# Calculated Young's modulus, maximum zone-centre phonon frequency without LO shift and mean nearest-neighbour distance for crystals of space group Pm that contain germanium

Using UPET 0.3.1 with PET-OMat-S, the Young's modulus, maximum zone-centre phonon frequency without LO shift and mean nearest-neighbour distance of 17 crystals of space group Pm that contain germanium were calculated, and they are listed in the following table.

| crystal | Young's modulus (GPa) | max. phonon at Γ, no LO shift (cm⁻¹) | mean nearest-neighbour distance (Å) |
|---|---|---|---|
| Si3Ge3Sn2 | 91 | 404 | 2.4805 |
| Ni2PdSi4Ge | 98 | 377 | 2.3533 |
| Si5Ge3PbC3 | 98 | 801 | 2.0898 |
| Si5Ge6Sn | 112 | 391 | 2.4349 |
| Ni2Pd2SiGe3 | 122 | 375 | 2.4168 |
| Pd3PtGe4 | 123 | 229 | 2.5136 |
| Pt5RuSi5Ge | 135 | 394 | 2.4451 |
| TiNiSiGe | 137 | 367 | 2.4243 |
| CoPd3Si2Ge2 | 142 | 368 | 2.4132 |
| Ge2SnN4 | 142 | 843 | 1.8825 |
| Ni2SiGe | 144 | 391 | 2.3631 |
| Ni4Pt4Si5Ge3 | 159 | 422 | 2.3778 |
| Co3PtGe4 | 168 | 293 | 2.3825 |
| CoNi7Si3Ge | 178 | 386 | 2.3248 |
| PtIr3Ge4 | 181 | 256 | 2.5004 |
| Mo2SiGe3 | 237 | 369 | 2.5860 |
| W4Si7Ge | 369 | 419 | 2.6095 |

W4Si7Ge has the highest Young's modulus in the table, 369 GPa, and Si3Ge3Sn2 has the lowest, 91 GPa. No clear connection between the Young's modulus and the mean nearest-neighbour distance can be seen in this table. Ge2SnN4 and Ni2SiGe have nearly the same Young's modulus (142 GPa and 144 GPa) but clearly different mean nearest-neighbour distances (1.8825 Å and 2.3631 Å).